### Data set on crystals that contain tin, with volume per atom and density

For 15 crystals that contain tin, volume per atom and density were calculated with rev-vdW-DF2 in VASP and are given in the table. The mean atomic mass came from the formula, not from the calculations.

| crystal | structure | volume per atom (Å³) | density (g/cm³) | mean atomic mass (u) |
|---|---|---|---|---|
| Si4Ge3SnC2 | R3m | 17.3 | 4.549 | 47 |
| MgZn2Sn3O6 | P4mm | 17.4 | 4.841 | 51 |
| GeSnC2 | P-6m2 | 17.4 | 5.147 | 54 |
| CuSn7O8 | Cm | 18.0 | 5.887 | 64 |
| SnO | Pnma | 19.2 | 5.829 | 67 |
| SnO | zinc blende | 20.2 | 5.549 | 67 |
| ZrTi2SnS8 | P2 | 20.9 | 3.725 | 47 |
| PtSnS4 | P3m1 | 21.1 | 5.798 | 74 |
| ReSnTe2S2 | P3m1 | 23.2 | 7.440 | 104 |
| SnSe | I4/mmm | 27.2 | 6.029 | 99 |
| SnPbTeSe | Pm | 31.3 | 7.053 | 133 |
| GeSnSb4Te8 | C2/m | 31.8 | 6.331 | 121 |
| GeSnBi2Sb2Te8 | C2/m | 32.5 | 6.828 | 134 |
| InSnBiTe4 | R3m | 32.7 | 6.920 | 136 |
| SnBr4 | P2_1/c | 35.9 | 4.050 | 88 |

In most pairs of crystals, the one with the higher mean atomic mass also had the larger volume per atom. The comparison of SnPbTeSe with SnBr4 ran the other way. With 133 u against 88 u, SnPbTeSe had the higher mean atomic mass, yet its volume per atom of 31.3 Å³ was smaller than the 35.9 Å³ of SnBr4.